Below you will find 13 crystals of space group C2/m that contain silicon, together with their density and mean nearest-neighbour distance. These numbers were calculated using VASP and PBE. Bear in mind that the mean atomic mass needs no calculation of this kind, since it comes straight from the formula.

| crystal | density (g/cm³) | mean nearest-neighbour distance (Å) | mean atomic mass (u) |
|---|---|---|---|
| LuAlSi2O7 | 5.05 | 1.7109 | 33.6 |
| Si2C | 2.82 | 1.8185 | 22.7 |
| Sc2Ga2SiO8 | 4.14 | 1.8600 | 29.6 |
| Si3PbC | 5.30 | 2.1117 | 60.7 |
| Zr5SiN6 | 6.79 | 2.1336 | 47.4 |
| Co4RuSi10 | 5.18 | 2.3061 | 41.2 |
| Co4NiSi10 | 4.95 | 2.3110 | 38.4 |
| CoNi3Si8 | 4.83 | 2.3237 | 38.3 |
| Zn2Si2Te3S3 | 4.85 | 2.4416 | 66.6 |
| Si2Sn | 3.88 | 2.4429 | 58.3 |
| ZnTl2SiS4 | 5.53 | 2.5049 | 78.8 |
| NbReSi4 | 7.81 | 2.6330 | 65.2 |
| ZrWSi4 | 7.04 | 2.6604 | 64.6 |

The largest mean nearest-neighbour distance in this table is that of ZrWSi4, 2.6604 Å, while the smallest is that of LuAlSi2O7, 1.7109 Å. As a rule, crystals with a higher mean atomic mass also have a larger mean nearest-neighbour distance, though there are exceptions.

Compared with CoNi3Si8, Si3PbC has the higher mean atomic mass (60.7 u against 38.3 u), yet its mean nearest-neighbour distance of 2.1117 Å is smaller than the 2.3237 Å of CoNi3Si8. The same thing happens with Zr5SiN6 and Co4NiSi10. Although Zr5SiN6 has a higher mean atomic mass than Co4NiSi10 (47.4 u versus 38.4 u), its mean nearest-neighbour distance is smaller (2.1336 Å versus 2.3110 Å). With PBE, calculated volumes usually come out slightly too large, so the densities are slightly too low.